# Table of density, volume per atom and density of states near the Fermi level for crystals that contain nitrogen

For 13 crystals that contain nitrogen, the density, volume per atom and density of states near the Fermi level were calculated with PBEsol, using CP2K 2026.2, and are given below. No calculation was needed for the mean atomic mass, which followed from the formula.

| crystal | structure | density (g/cm³) | volume per atom (Å³) | mean atomic mass (u) | DOS within 0.2 eV of the Fermi level (states/eV per atom) |
|---|---|---|---|---|---|
| GaInSbN | Pmm2 | 6.3 | 21.2 | 80.08 | 0.30 |
| TaRuCN | P3m1 | 12.1 | 10.5 | 77.01 | 0.61 |
| TaNbN2 | P-6m2 | 12.0 | 10.5 | 75.47 | 0.19 |
| TaNbCN | Pmm2 | 11.3 | 11.0 | 74.97 | 0.52 |
| TaNbCN | P3m1 | 11.2 | 11.2 | 74.97 | 0.49 |
| ZrTaNb2N4 | R-3m | 9.9 | 10.8 | 64.25 | 0.38 |
| Zr2TaNbN4 | Pmm2 | 9.5 | 11.2 | 64.04 | 0.32 |
| Hf2Ti2C3N | R3m | 9.6 | 10.9 | 62.84 | 0.18 |
| TlGe2AsN4 | I-4 | 7.0 | 14.2 | 60.07 | 0.69 |
| NbMo2N3 | P-6 | 8.3 | 11.0 | 54.47 | 0.79 |
| Zr2NbN3 | P-6 | 7.1 | 12.4 | 52.90 | 0.62 |
| Ti2GaN | R3m | 5.9 | 12.7 | 44.87 | 0.45 |
| Al2B2AsN3 | Amm2 | 3.3 | 12.2 | 24.07 | 0.14 |

A mean volume per atom of 10.9 Å³ was found for the 6 crystals that contain tantalum, compared with 13.5 Å³ for the remaining ones. Where the density was higher, the volume per atom was usually smaller. One counterexample was TlGe2AsN4, whose density of 7.0 g/cm³ was higher than that of Al2B2AsN3, at 3.3 g/cm³. Its volume per atom, 14.2 Å³, was nevertheless larger than the 12.2 Å³ found for Al2B2AsN3. The higher density of TlGe2AsN4 came from the mass of its atoms, which averaged 60.07 u against 24.07 u for Al2B2AsN3. This outweighed its larger volume per atom.